### C-axis lattice thermal conductivity at 300 K, basal-plane thermal expansion coefficient at 300 K and bulk modulus of crystals of space group P6_3/mmc, calculated values

This brief covers 8 crystals of space group P6_3/mmc. Their c-axis lattice thermal conductivity at 300 K, basal-plane thermal expansion coefficient at 300 K and bulk modulus, as listed in the table, were calculated with PBEsol in VASP. The mean atomic mass is not a calculated result but follows directly from the chemical formula.

```
crystal,c-axis lattice thermal conductivity at 300 K (W/(m K)),mean atomic mass (u),basal-plane thermal expansion coefficient at 300 K (×10⁻⁶/K),bulk modulus (GPa)
C,1720.85,12,1,451
LiNbO2,5.03,33,8,166
GaCuO2,39.31,41,9,167
NaNbS2,4.38,45,8,83
CoAgO2,28.73,50,7,188
CaSe,19.15,60,10,40
InAgO2,22.10,64,8,124
Sn,15.15,119,4,42
```

In general, the bulk modulus is higher where the c-axis lattice thermal conductivity at 300 K is higher, although the trend is not strict. The tendency does not hold for CaSe and LiNbO2. Although CaSe has a higher c-axis lattice thermal conductivity at 300 K (19.15 W/(m K), against 5.03 W/(m K) for LiNbO2), its bulk modulus of 40 GPa is lower than the 166 GPa of LiNbO2. The c-axis lattice thermal conductivity at 300 K ranges from 4.38 W/(m K) for NaNbS2 to 1720.85 W/(m K) for C.